I calculated the density and volume per atom of 10 crystals of space group F-43m with PET-OMAD-S, using UPET, and the table lists the results.

\begin{tabular}{lrr}
\hline
crystal & density (g/cm³) & volume per atom (Å³) \\
\hline
CaZrIr4 & 14.8 & 16.852 \\
Ta4InTe4Se4 & 8.3 & 25.575 \\
ZnGa4CdO8 & 6.3 & 10.957 \\
Li2CuGe & 4.9 & 12.686 \\
V4GaS8 & 4.1 & 16.556 \\
CsRbW4N12 & 6.4 & 16.237 \\
BaNaTiBiO6 & 6.4 & 13.239 \\
Li2AgBi & 7.2 & 18.983 \\
LiMgPdSn & 6.4 & 16.579 \\
Li2TlAu & 9.9 & 17.423 \\
\hline
\end{tabular}

A larger volume per atom mostly goes with a higher density in this table. Compare Ta4InTe4Se4 and CaZrIr4. Although the volume per atom of Ta4InTe4Se4 (25.575 Å³) is larger than that of CaZrIr4 (16.852 Å³), the density of Ta4InTe4Se4 (8.3 g/cm³) is lower than that of CaZrIr4 (14.8 g/cm³). I compute density as mean atomic mass over volume per atom. For mass in u and volume in Å³, a factor of 1.6605 converts the result to g/cm³.